Point defects in crystals that contain oxygen: calculated gap between filled and empty levels and maximum atomic spin moment

Calculated values only: gap between filled and empty levels and maximum atomic spin moment of 7 point defects in crystals that contain oxygen, obtained with Quantum ESPRESSO at the r2SCAN level. Geometries come from an earlier relaxation with PBEsol.

| crystal | crystal structure | defect | gap between filled and empty levels (eV) | max. spin moment of an atom (μB) |
|---|---|---|---|---|
| TiSiN2O | Cc | 25% Cl | 0.50 | 0.40 |
| MoO3 | P2_1/c | La-doped, cell of 32 atoms | 0.81 | 0.73 |
| Ba3Zr2O7 | I4/mmm | O vacancy (site 2 of 3), cell of 23 atoms | 0.00 | 0.00 |
| LaTaO4 | Cmc2_1 | Mo-doped, cell of 24 atoms | 0.50 | 0.42 |
| Sr2TiO4 | I4/mmm | Fe-doped, cell of 35 atoms | 0.77 | 1.79 |
| ZnCdO2 | P3m1 | Ag-doped, cell of 32 atoms | 0.00 | 0.31 |
| Sr6HfO8 | Fm-3m | 12.5% Br | 0.19 | 0.02 |

A larger gap between filled and empty levels tends to come with a larger maximum atomic spin moment in this set. La-doped MoO3 and Fe-doped Sr2TiO4 go against this: La-doped MoO3 has the larger gap between filled and empty levels (0.81 eV against 0.77 eV), yet its maximum atomic spin moment is smaller, 0.73 μB against 1.79 μB.